Calculated values of density of states near the Fermi level and work function across films with (110) faces that contain gold

For 11 films with (110) faces that contain gold, the density of states near the Fermi level and work function were calculated with PBE using SIESTA 5.4.2, and the results are collected in the table below. The crystal structures were relaxed beforehand with PBEsol.

```
crystal         crystal structure    film  DOS within 0.2 eV of the Fermi level (states/eV per atom)  work function (eV)
CuAu(110)                  P4/mmm  16.0 Å                                                      0.260                4.77
CuAu2Sn(110)                 P4mm  10.1 Å                                                      0.383                4.53
Al3Ni2Au3(110)               P4mm  11.5 Å                                                      0.443                4.53
MnAlAu2(110)              Heusler   8.9 Å                                                      0.435                4.51
Mn2AuIr(110)               P4/mmm   4.0 Å                                                      0.847                4.39
CoAuSb4(110)                 P2/m   6.3 Å                                                      0.466                4.37
TiAg2Au(110)               P4/mmm   7.1 Å                                                      0.797                4.25
LuAuSn(110)          half-Heusler  11.6 Å                                                      0.402                3.74
YAuPb(110)           half-Heusler   7.1 Å                                                      0.949                3.72
Hf2Au(110)                 I4/mmm   6.8 Å                                                      1.450                3.36
LaAu(110)               CsCl type   5.3 Å                                                      1.143                2.02
```

- Of the crystals listed, CuAu(110) has the largest work function (4.77 eV) and LaAu(110) the smallest (2.02 eV).
- On the whole, the work function tends to fall as the density of states near the Fermi level rises.
- The tendency does not hold for Mn2AuIr(110) and LuAuSn(110). The density of states near the Fermi level is 0.847 states/eV per atom for Mn2AuIr(110) and 0.402 states/eV per atom for LuAuSn(110), while the work function is 4.39 eV and 3.74 eV respectively, so the work function of Mn2AuIr(110) is larger.